We calculated the band gaps of 14 crystals that contain phosphorus with CAM-B3LYP as implemented in VASP, and the table that follows reports the values obtained. The structures used here were not relaxed in the present calculations but had previously been relaxed with r2SCAN. The column giving the mean atomic mass is determined by the formula of each crystal rather than by the calculations. It should be kept in mind that such calculations cannot tell whether each of these crystals can be made, and several are known only on paper.

```json
[
  {"crystal": "In3SbAsP", "structure": "Cm", "band gap (eV)": 2.6, "mean atomic mass (u)": 95.4},
  {"crystal": "Cd2GeSnAsP3", "structure": "P1", "band gap (eV)": 3.5, "mean atomic mass (u)": 73.0},
  {"crystal": "InP", "structure": "zinc blende", "band gap (eV)": 3.8, "mean atomic mass (u)": 72.9},
  {"crystal": "Ga3SbAsP", "structure": "Cm", "band gap (eV)": 3.6, "mean atomic mass (u)": 72.8},
  {"crystal": "Al3SbAsP", "structure": "Cm", "band gap (eV)": 4.3, "mean atomic mass (u)": 51.4},
  {"crystal": "Al2InAsP2", "structure": "Imm2", "band gap (eV)": 4.7, "mean atomic mass (u)": 50.9},
  {"crystal": "GaP", "structure": "wurtzite", "band gap (eV)": 4.8, "mean atomic mass (u)": 50.3},
  {"crystal": "GaP", "structure": "zinc blende", "band gap (eV)": 5.0, "mean atomic mass (u)": 50.3},
  {"crystal": "Al5Ga3As4P4", "structure": "Cm", "band gap (eV)": 3.6, "mean atomic mass (u)": 48.0},
  {"crystal": "AlGa3P4", "structure": "P-43m", "band gap (eV)": 5.0, "mean atomic mass (u)": 45.0},
  {"crystal": "B3SbAsP", "structure": "Cm", "band gap (eV)": 4.3, "mean atomic mass (u)": 43.3},
  {"crystal": "ZnAlPS", "structure": "R3m", "band gap (eV)": 5.9, "mean atomic mass (u)": 38.8},
  {"crystal": "AlGaPN", "structure": "Pmc2_1", "band gap (eV)": 3.8, "mean atomic mass (u)": 35.4},
  {"crystal": "CuPN2", "structure": "I-42d", "band gap (eV)": 6.6, "mean atomic mass (u)": 30.6}
]
```

As a rule, though not without exceptions, the crystals with a larger band gap are those with a lower mean atomic mass. Not all crystals follow the trend, as GaP (zinc blende) and AlGaPN show. The band gap is larger for GaP (zinc blende) (5.0 eV versus 3.8 eV), but the mean atomic mass of GaP (zinc blende), 50.3 u, is higher than that of AlGaPN, 35.4 u. The band gap of CuPN2, 6.6 eV, is the largest in the set, whereas that of In3SbAsP, 2.6 eV, is the smallest.